# Crystals of space group P31m and their effective electron mass and minimum direct gap

This table covers effective electron mass and minimum direct gap for 8 crystals of space group P31m. The numbers come from calculations. They were run in GPAW with r2SCAN. The mean atomic mass comes straight from the chemical formula. It is not part of the calculations.

```
crystal         electron mass (mₑ)  minimum direct gap (eV)  mean atomic mass (u)
Ga6SbAs5                      0.06                    0.606                  76.2
GeSn6C5                       0.07                    0.423                  70.4
ZnBe5Cd3Hg3S12                0.21                    1.238                  59.8
Ca6Bi3Br2Cl                   0.27                    1.498                  88.6
Mg3Si2GeN6                    0.28                    1.467                  23.8
Mg5ZnO6                       0.35                    3.706                  23.6
Ca6Sb3Br2Cl                   0.35                    1.892                  66.8
Ca6P3Br2Cl                    0.79                    2.521                  44.1
```

Compare the minimum direct gap with the effective electron mass. Crystals with a larger minimum direct gap mostly have a larger effective electron mass too. This is a tendency, not a rule. Not every pair fits. Ga6SbAs5 has the larger minimum direct gap, 0.606 eV compared with 0.423 eV for GeSn6C5. Its effective electron mass, 0.06 mₑ, is smaller than the 0.07 mₑ of GeSn6C5. Among these crystals, Mg5ZnO6 has the largest minimum direct gap. GeSn6C5 has the smallest one.

These calculations do not show whether every crystal here can be made. Some exist only on paper.